We calculate the volume per atom and density of 12 crystals of two elements with PBE, using VASP 6.6.1, and collect the results in the table below. The formula fixes the mean atomic mass, so this column is not a calculated result.

```
crystal,structure,mean atomic mass (u),volume per atom (Å³),density (g/cm³)
Ta4Br,Im-3m,160.7,20.79,12.84
Ba4Ru,P-43m,130.1,54.34,3.98
HfC,Imm2,95.3,16.04,9.86
AlPd4,P-3m1,90.5,15.15,9.92
ZnMo3,Cu3Au type,88.3,15.26,9.61
Pd4B,P4/mmm,87.3,18.81,7.71
CsC2,I4/mmm,52.3,19.36,4.49
Mg7Te,P6_3/mmc,37.2,23.79,2.60
SiP5,R-3m,30.5,16.68,3.04
K2H,Cmmm,26.4,51.44,0.85
AlN,Pm,20.5,11.81,2.88
Li3F2,I4/mmm,11.8,10.95,1.78
```

- Ta4Br has the highest density in the table (12.84 g/cm³), and K2H has the lowest density (0.85 g/cm³).
- Sorting by mean atomic mass, we find that the density mostly rises along with it.
- A comparison of Ba4Ru and ZnMo3 runs against this tendency. Ba4Ru has the higher mean atomic mass of the two (130.1 u against 88.3 u), while its density (3.98 g/cm³) is lower than that of ZnMo3 (9.61 g/cm³).
- Density is mean atomic mass over volume per atom. The atoms of Ba4Ru are heavier than those of ZnMo3, but they also take up more room, 54.34 Å³ against 15.26 Å³. This larger volume makes Ba4Ru the less dense crystal.